The defect formation energy and maximum shift of a host atom given below for 10 point defects in crystals that contain yttrium were obtained from MACE-MPA-0 calculations performed with MACE.

```json
[
  {"crystal": "La3YO6", "crystal structure": "P3m1", "defect": "O vacancy (site 6 of 6), cell of 29 atoms", "defect formation energy (eV)": 5.7, "max. shift of a host atom (Å)": 0.19},
  {"crystal": "Y2O3", "crystal structure": "Ia-3", "defect": "O vacancy, cell of 39 atoms", "defect formation energy (eV)": 5.7, "max. shift of a host atom (Å)": 0.21},
  {"crystal": "LaYHf2O7", "crystal structure": "Imma", "defect": "O vacancy (site 3 of 4), cell of 43 atoms", "defect formation energy (eV)": 5.5, "max. shift of a host atom (Å)": 0.23},
  {"crystal": "Y8SbAs3Te4", "crystal structure": "R-3m", "defect": "Sb-on-Y antisite (next to 3 As and 3 Te), cell of 32 atoms", "defect formation energy (eV)": 3.4, "max. shift of a host atom (Å)": 0.20},
  {"crystal": "YAuSn", "crystal structure": "P6_3mc", "defect": "Y-on-Au antisite, cell of 36 atoms", "defect formation energy (eV)": 2.3, "max. shift of a host atom (Å)": 0.25},
  {"crystal": "YPt2", "crystal structure": "cubic Laves", "defect": "Y vacancy, cell of 23 atoms", "defect formation energy (eV)": 1.8, "max. shift of a host atom (Å)": 0.62},
  {"crystal": "LaYH2O4", "crystal structure": "Pm", "defect": "H interstitial, cell of 33 atoms", "defect formation energy (eV)": 1.7, "max. shift of a host atom (Å)": 0.38},
  {"crystal": "YMgAg", "crystal structure": "P-62m", "defect": "Ag-on-Y antisite, cell of 27 atoms", "defect formation energy (eV)": 1.0, "max. shift of a host atom (Å)": 0.23},
  {"crystal": "YAlNi", "crystal structure": "P-62m", "defect": "Al-on-Ni antisite (9-fold site), cell of 27 atoms", "defect formation energy (eV)": 0.5, "max. shift of a host atom (Å)": 0.12},
  {"crystal": "LuYTa2O8", "crystal structure": "C2", "defect": "H interstitial, cell of 25 atoms", "defect formation energy (eV)": 0.4, "max. shift of a host atom (Å)": 0.23}
]
```

The maximum shift of a host atom ranges from 0.12 Å for the Al-on-Ni antisite in YAlNi to 0.62 Å for the Y vacancy in YPt2. The maximum shift of a host atom and the defect formation energy do not appear to be correlated in any obvious way for these crystals. The defects considered are neutral. Defect energies are given with respect to the pure elements as the reservoirs for added or removed atoms.